## Tabulated shear modulus and mean nearest-neighbour distance for crystals of space group P2_1/c

Calculated values of the shear modulus and mean nearest-neighbour distance are given below for 11 crystals of space group P2_1/c. They were obtained with PET-OMat-S, using UPET 0.3.1.

| crystal | shear modulus (GPa) | mean nearest-neighbour distance (Å) |
|---|---|---|
| TiO2 | 80 | 1.9141 |
| TaFeO4 | 65 | 1.9950 |
| YNbO4 | 80 | 2.0372 |
| HfO2 | 98 | 2.0802 |
| ZrO2 | 82 | 2.0979 |
| Cu2BiS3 | 15 | 2.2823 |
| MnTeSe | 59 | 2.4740 |
| Al2AuPt | 36 | 2.5449 |
| Al9Pt2 | 46 | 2.5738 |
| CdNiSb4 | 17 | 2.6231 |
| Rb2SrPbBr6 | 6 | 3.1417 |

Among the crystals listed, HfO2 has the highest shear modulus, at 98 GPa, whereas the lowest shear modulus, 6 GPa, belongs to Rb2SrPbBr6. The shear modulus tends to be lower where the mean nearest-neighbour distance is larger. The tendency does not hold for ZrO2 and TaFeO4. Here ZrO2 has the larger mean nearest-neighbour distance (2.0979 Å, against 1.9950 Å for TaFeO4), but its shear modulus, 82 GPa, is higher than the 65 GPa found for TaFeO4. In the series TiO2 80 GPa, ZrO2 82 GPa, HfO2 98 GPa, in which a single element is replaced by the next one down its group, the shear modulus rises at each step.